**Calculated band gaps of crystals of space group P3m1 that contain oxygen**

The band gaps listed here for 13 crystals of space group P3m1 that contain oxygen are calculated values (PBEsol, VASP). All crystal structures had been relaxed with PBE before these calculations. The mean atomic mass is taken from the formula, not computed.

| crystal | band gap (eV) | mean atomic mass (u) |
|---|---|---|
| CaTiTeO2 | 0.00 | 49.5 |
| ZnHgO2 | 0.00 | 74.5 |
| MgZn2CdO4 | 0.44 | 41.4 |
| LaSc2BiO6 | 1.67 | 53.4 |
| ZrHfTiO6 | 1.82 | 46.0 |
| ZrHfGeO6 | 2.00 | 48.7 |
| YBiO3 | 2.34 | 69.2 |
| ZrHfSiO6 | 2.39 | 43.8 |
| ZrHfSnO6 | 2.48 | 53.8 |
| SiGe3O8 | 2.81 | 31.2 |
| LaYSc2O6 | 3.48 | 41.4 |
| YScO3 | 3.54 | 36.4 |
| Si3GeO8 | 4.36 | 23.7 |

Along ZrHfSiO6 2.39 eV, ZrHfGeO6 2.00 eV, ZrHfSnO6 2.48 eV the band gap changes direction at least once going down the group. Crystals with a higher mean atomic mass tend to have a smaller band gap. The tendency fails for ZrHfSnO6 compared with MgZn2CdO4. Its mean atomic mass is higher (53.8 u against 41.4 u), but its band gap is larger (2.48 eV against 0.44 eV).